What follows is a table of 9 point defects in crystals that contain oxygen. The gap between filled and empty levels and maximum atomic spin moment in it were calculated at the PBEsol+U level with SIESTA 5.4.2. The crystal structures were relaxed beforehand with PBE, not with the method used for these values.

| crystal | crystal structure | defect | gap between filled and empty levels (eV) | max. spin moment of an atom (μB) |
|---|---|---|---|---|
| TiZn2O4 | P4_122 | Zn-on-Ti antisite, cell of 28 atoms | 0.000 | 0.0 |
| Mn3Zn2O8 | P6_3mc | O vacancy (next to 3 Mn and 1 Zn), cell of 25 atoms | 0.249 | 3.7 |
| NbFeO4 | I-4m2 | Zn-doped, cell of 48 atoms | 0.000 | 4.1 |
| HfZnFe2O6 | R3 | Zn vacancy, cell of 39 atoms | 0.592 | 4.1 |
| PbTiO3 | P4mm | Bi-doped, cell of 30 atoms | 0.225 | 0.2 |
| Mg2Zn2CdO5 | R3m | 16.7% Mn | 0.000 | 4.6 |
| SrTiO3 | cubic perovskite | N-doped, cell of 40 atoms | 0.000 | 0.5 |
| ZrTiO4 | Pmn2_1 | V-doped, cell of 24 atoms | 1.172 | 1.0 |
| AlInCu2O4 | C2/m | 25% Pd | 0.040 | 0.4 |

If you compare the gap between filled and empty levels column with the maximum atomic spin moment column, there is no clear pattern between them in this set. In this set, Mg2Zn2CdO5 with 16.7% Mn has the largest maximum atomic spin moment, 4.6 μB, and the Zn-on-Ti antisite in TiZn2O4 the smallest, 0.0 μB. Among the 4 crystals that contain titanium, the mean maximum atomic spin moment is 0.4 μB. The remaining crystals give 3.4 μB.